Lattice parameter c, maximum zone-centre phonon frequency without LO shift and band gap of crystals with the rutile structure

Below are the lattice parameter c, maximum zone-centre phonon frequency without LO shift and band gap for 9 crystals with the rutile structure. I computed every value with AM05 in SIESTA 5.4.2.

```
crystal,c (Å),"max. phonon at Γ, no LO shift (cm⁻¹)",band gap (eV)
SiO2,2.683,927.45,5.2
GeO2,2.918,801.20,0.9
TiO2,2.948,794.66,1.8
FeCl2,3.519,299.78,0.0
CaBr2,4.384,201.74,4.4
FeBr2,3.733,201.25,0.0
PbBr2,4.616,145.12,2.6
SnBr2,4.456,143.76,1.6
SrBr2,4.698,138.73,4.8
```

There is no clear trend linking the band gap to the lattice parameter c across these rows.